A comparison of surface energy, density of states near the Fermi level, work function and mean nearest-neighbour distance across films with (100) faces

The following table lists 8 films with (100) faces together with their surface energy, density of states near the Fermi level, work function and mean nearest-neighbour distance, values that were obtained from PBE calculations carried out in GPAW 26.7.0.

```
crystal,crystal structure,film,surface energy (J/m²),DOS within 0.2 eV of the Fermi level (states/eV per atom),work function (eV),mean nearest-neighbour distance (Å)
AlSb(100),I-4m2,13.7 Å,0.4,0.40,4.1,2.798
TiW4(100),C2/m,12.9 Å,3.4,0.71,4.4,2.640
W2Mo3(100),C2/m,6.5 Å,3.2,1.09,4.1,2.626
ZnAuGe2(100),Pmn2_1,8.0 Å,0.4,0.34,4.6,2.583
TiCu(100),P4/nmm,7.8 Å,2.0,0.99,3.5,2.582
Ni2SiGe(100),Pmn2_1,8.5 Å,1.6,0.48,4.7,2.295
IrO2(100),rutile,11.4 Å,1.9,0.83,6.1,1.966
TiVO4(100),Cmmm,13.0 Å,0.2,0.27,5.7,1.849
```

Of all the crystals listed, AlSb(100) shows the largest mean nearest-neighbour distance (2.798 Å), while the smallest mean nearest-neighbour distance belongs to TiVO4(100) (1.849 Å). On the whole, crystals with a larger mean nearest-neighbour distance tend to have a smaller work function, although the tendency is not without exceptions. The comparison between TiW4(100) and TiCu(100) does not fit this picture. The mean nearest-neighbour distance of TiW4(100) is 2.640 Å, larger than the 2.582 Å of TiCu(100), but the work function of TiW4(100) is larger, at 4.4 eV compared with 3.5 eV. Although the mean nearest-neighbour distance of ZnAuGe2(100) (2.583 Å) is almost identical to that of TiCu(100) (2.582 Å), the two differ markedly in work function, with 4.6 eV against 3.5 eV.